# Lattice parameter a and linear thermal expansion coefficient at 300 K of crystals with the cubic Laves structure

Here we look at 9 crystals with the cubic Laves structure. For each one, the lattice parameter a and linear thermal expansion coefficient at 300 K were computed with PET-OMAD-S, using UPET, and the results are collected in the table.

```
crystal   a (Å)  linear thermal expansion at 300 K (×10⁻⁶/K)
LaIr2    7.6593                                            9
YNi2     7.0678                                           15
CaPd2    7.6061                                           13
LaPt2    7.7769                                           12
KBi2     9.4404                                           25
LaNi2    7.2340                                           16
LaAl2    8.0271                                           12
ScNi2    6.8117                                           12
BaPt2    7.9092                                           12
```

Plotting lattice parameter a against linear thermal expansion coefficient at 300 K for these crystals would give no clear trend.